### Comparing point defects in crystals that contain oxygen by maximum atomic spin moment, gap between filled and empty levels, substitution energy and distance to the site's neighbours

None of the numbers below were measured. The maximum atomic spin moment, gap between filled and empty levels, substitution energy and distance to the site's neighbours of these 10 point defects in crystals that contain oxygen were calculated with r2SCAN in the unnamed code.

\begin{tabular}{lrrrrrr}
\hline
crystal & crystal structure & defect & max. spin moment of an atom (μB) & gap between filled and empty levels (eV) & substitution energy (eV) & mean distance to neighbours (Å) \\
\hline
MgTi2O5 & Cmcm & P-doped, cell of 48 atoms & 0.456 & 1.389 & 8.013 & 2.435 \\
MgAl2O4 & Cmcm & Ni-doped, cell of 70 atoms & 0.875 & 1.021 & 5.694 & 1.961 \\
Cu2GeO4 & I4\_1/amd & Si-doped, cell of 28 atoms & 0.690 & 0.947 & -3.333 & 1.648 \\
ZnGeO3 & Pnma & P-doped, cell of 40 atoms & 0.345 & 0.903 & 6.749 & 2.270 \\
Hf3SiO8 & Immm & Nb-doped, cell of 48 atoms & 0.459 & 0.457 & -0.446 & 2.060 \\
BaNiO2 & Cmcm & Cu-doped, cell of 32 atoms & 0.566 & 0.414 & 0.826 & 1.958 \\
TiO2 & I4\_1/amd & Bi-doped, cell of 30 atoms & 0.147 & 0.275 & 8.303 & 2.155 \\
Y2Si2O7 & C2/m & Sr-doped, cell of 33 atoms & 0.232 & 0.044 & 4.551 & 2.528 \\
SrO2 & Cmcm & Na-doped, cell of 48 atoms & 0.179 & 0.020 & 4.196 & 2.550 \\
LiO & P6\_3/mmc & Mg-doped, cell of 32 atoms & 0.148 & 0.000 & 0.114 & 2.003 \\
\hline
\end{tabular}

A larger gap between filled and empty levels mostly comes with a larger maximum atomic spin moment. Compare P-doped MgTi2O5 with Si-doped Cu2GeO4. P-doped MgTi2O5 has a larger gap between filled and empty levels, 1.389 eV against 0.947 eV, and still its maximum atomic spin moment, at 0.456 μB, is smaller than that of Si-doped Cu2GeO4, at 0.690 μB. Ni-doped MgAl2O4 has the largest maximum atomic spin moment in the table, at 0.875 μB, and Bi-doped TiO2 the smallest, at 0.147 μB. The defect energies are for neutral defects, with atoms exchanged with the pure elements.